**Point defects in crystals that contain nitrogen: maximum atomic spin moment and maximum gap near the Fermi level**

What follows is a table of 9 point defects in crystals that contain nitrogen. The maximum atomic spin moment and maximum gap near the Fermi level in it were calculated at the r2SCAN level with VASP 6.6.1. Before these calculations, the structures had been relaxed with a different method, PBEsol.

| crystal | crystal structure | defect | max. spin moment of an atom (μB) | max. gap near the Fermi level (eV) |
|---|---|---|---|---|
| Li3N | P6/mmm | N vacancy, cell of 31 atoms | 0.04 | 0.3 |
| Si3N4 | P6_3/m | middle pair of C dopants, cell of 28 atoms | 0.40 | 2.4 |
| Si3Ge3N8 | R3 | Si vacancy, cell of 27 atoms | 0.56 | 1.8 |
| Si5GeN8 | Pm | 20% Al | 0.21 | 4.2 |
| Mg2SiSnN4 | I-4 | Mg-on-Si antisite, cell of 40 atoms | 0.25 | 2.3 |
| Ge2SnN4 | Imma | C-doped, cell of 28 atoms | 0.29 | 0.5 |
| SiGeN2O | P2_1 | 25% F | 0.35 | 1.6 |
| Si2GeN4 | P2_1/m | 25% Sb | 0.30 | 0.7 |
| Al5GaN6 | P31m | N vacancy (site 2 of 3), cell of 35 atoms | 0.05 | 3.0 |

In this table I can't see any clear relation between maximum gap near the Fermi level and maximum atomic spin moment. The 6 crystals that contain silicon have a mean maximum atomic spin moment of 0.35 μB, and the rest have a mean of 0.13 μB.